Using VASP and r2SCAN, the density, bulk modulus and Debye temperature were calculated for 10 crystals of two elements, as listed in the table below.

| crystal | structure | density (g/cm³) | bulk modulus (GPa) | elastic Debye temperature (K) |
|---|---|---|---|---|
| AgPt3 | Cu3Au type | 18.37 | 222.60 | 257.6 |
| TiFe | CsCl type | 6.78 | 205.04 | 580.7 |
| SiC | I2_12_12_1 | 3.03 | 189.81 | 1002.0 |
| SrB6 | Pm-3m | 3.44 | 152.96 | 883.5 |
| ZrAl | P4/mmm | 5.11 | 109.31 | 426.6 |
| CaPd2 | cubic Laves | 7.42 | 104.70 | 291.2 |
| LaAs | rock salt | 5.97 | 69.79 | 289.5 |
| MgCd | Pmma | 5.45 | 51.38 | 256.6 |
| La3In | Cu3Au type | 6.74 | 40.01 | 172.4 |
| SiPb3 | P-4m2 | 7.52 | 36.49 | 124.3 |

Of all the crystals listed, AgPt3 comes out with the highest bulk modulus (222.60 GPa), while SiPb3 has the lowest (36.49 GPa). In general, where the bulk modulus is higher, the Debye temperature is higher too, with some exceptions. AgPt3 does not fit this tendency. Its bulk modulus is higher than that of SrB6 (222.60 GPa against 152.96 GPa), yet its Debye temperature is lower (257.6 K against 883.5 K).